Crystals that contain cadmium: band gaps

Listed below are 8 crystals that contain cadmium together with their band gaps. The values come from PBE0@PBE calculations performed in GPAW. The crystal structures used here had previously been relaxed with PBE. Unlike the other columns, the mean atomic mass is obtained from the formula rather than from the calculations.

| crystal | structure | band gap (eV) | mean atomic mass (u) |
|---|---|---|---|
| MgZnCd2Te4 | Cm | 2.42 | 103 |
| ZnCdSeS | Pmm2 | 2.51 | 72 |
| MgCd3Te4 | P3m1 | 2.28 | 109 |
| Cd2SnO4 | Pbam | 2.45 | 58 |
| Zn3CdTe2Se2 | Cmm2 | 2.11 | 90 |
| In2CdSe4 | I-4 | 2.31 | 94 |
| LaTlCdMoO6 | F-43m | 4.18 | 65 |
| MgCdSe2 | P3m1 | 2.81 | 74 |

- Of all entries, LaTlCdMoO6 shows the largest band gap (4.18 eV). At the other end stands Zn3CdTe2Se2, with 2.11 eV.
- The mean atomic masses and band gaps broadly run against each other: where the mean atomic mass is higher, the band gap is mostly smaller.
- A case that does not fit is the comparison of MgZnCd2Te4 (mean atomic mass 103 u, band gap 2.42 eV) with Zn3CdTe2Se2 (mean atomic mass 90 u, band gap 2.11 eV), where the higher mean atomic mass is accompanied by a larger band gap.
- For the 3 entries that contain tellurium, the band gap averages 2.27 eV. The corresponding mean for the other entries is 2.85 eV.